The 12 point defects in crystals that contain copper in the table come with their defect formation energy, maximum shift of a host atom and outward shift of the neighbours. These are LDA results from the unnamed code.

| crystal | crystal structure | defect | defect formation energy (eV) | max. shift of a host atom (Å) | mean outward shift of neighbours (Å) |
|---|---|---|---|---|---|
| Cu3Au3Sn2 | Amm2 | Au-on-Cu antisite (11-fold site), cell of 32 atoms | -0.2 | 0.369 | 0.076 |
| Cu3Ag3Sn2 | Pmm2 | Sn vacancy (site 1 of 2), −0.75% biaxial strain in the (100) plane, cell of 31 atoms | 1.4 | 0.352 | -0.041 |
| Mg6CuSb | Amm2 | Cu-on-Sb antisite, cell of 32 atoms | 1.0 | 0.325 | -0.186 |
| Cu2AgSn | P2_1/m | Ag vacancy, cell of 31 atoms | 0.4 | 0.209 | -0.054 |
| CuGeAs | half-Heusler | Cu vacancy, cell of 23 atoms | 0.3 | 0.201 | -0.120 |
| AlGaCu2Se4 | I-4 | Al vacancy, cell of 39 atoms | 3.2 | 0.193 | -0.193 |
| ZnCu2GeSe4 | I-4 | Ge vacancy, cell of 31 atoms | 2.3 | 0.190 | -0.177 |
| GaCuGe2O6 | R3 | Cu vacancy, cell of 39 atoms | -0.5 | 0.177 | 0.020 |
| Cu3Au4PdSn4 | C2/m | Pd-on-Cu antisite (site 1 of 3), cell of 36 atoms | -0.7 | 0.167 | 0.030 |
| Cu3AuSn4 | C2 | Cu vacancy (site 2 of 3), cell of 31 atoms | 0.5 | 0.158 | -0.071 |
| Cr2CuSe4 | spinel | Cu vacancy, cell of 27 atoms | 0.6 | 0.120 | -0.108 |
| Cu4Pt | R-3m | Pt vacancy, cell of 34 atoms | 1.2 | 0.051 | -0.050 |

On the whole, the defect formation energy is lower in crystals whose outward shift of the neighbours is larger. The Sn vacancy in Cu3Ag3Sn2 breaks the pattern when set beside the Cu vacancy in CuGeAs. Its outward shift of the neighbours is larger (-0.041 Å against -0.120 Å). Its defect formation energy, however, is higher (1.4 eV against 0.3 eV).

3 crystals in the table contain selenium. Their mean outward shift of the neighbours is -0.159 Å, compared with -0.044 Å for the remaining ones. The outward shift of the neighbours ranges from -0.193 Å for the Al vacancy in AlGaCu2Se4 to 0.076 Å for the Au-on-Cu antisite in Cu3Au3Sn2.

All defects here carry no charge. The energies assume atoms are exchanged with the pure elements.